## Results for crystals of space group I4/mmm: volume per atom and density

Calculations with r2SCAN, carried out in the unnamed plane-wave code, provided the volume per atom and density of the 11 crystals of space group I4/mmm given in the table. The mean atomic mass is not a calculated quantity. It follows directly from the chemical formula.

```
crystal        volume per atom (Å³)  density (g/cm³)  mean atomic mass (u)
HfV3N4                        9.492              8.5                    48
ZrCr2N3                      10.247              6.4                    40
HfW2N3                       10.877             15.0                    98
NaLiLa2Ti4O12                11.632              4.9                    35
K2LaScNb4O12                 12.853              5.3                    41
Ag8Au                        17.302             11.3                   118
Nb8Cr                        17.305              8.5                    88
Ag                           17.402             10.3                   108
Nb7V                         17.455              8.3                    88
BaZn2P2                      21.271              5.2                    66
La2NiSe4                     24.718              6.3                    93
```

The densities and mean atomic masses in the table are broadly correlated: crystals with a higher density mostly show a higher mean atomic mass. One deviation from the trend is found when HfV3N4 is compared with La2NiSe4: with a higher density (8.5 g/cm³ against 6.3 g/cm³), HfV3N4 nevertheless has a mean atomic mass that is lower (48 u against 93 u).

Since density is the mean atomic mass divided by the volume per atom, the lower density of La2NiSe4 relative to HfV3N4 results from the larger volume taken up by its atoms (24.718 Å³ against 9.492 Å³), despite their greater mass. A further exception is found for ZrCr2N3 and BaZn2P2: ZrCr2N3 has the higher density of the two (6.4 g/cm³ against 5.2 g/cm³), yet its mean atomic mass (40 u) is lower than that of BaZn2P2 (66 u). The greater mean atomic mass of BaZn2P2 is outweighed by the larger volume per atom, 21.271 Å³ compared with 10.247 Å³ for ZrCr2N3, so that BaZn2P2 is the less dense of the two. The density is highest for HfW2N3 (15.0 g/cm³) and lowest for NaLiLa2Ti4O12 (4.9 g/cm³).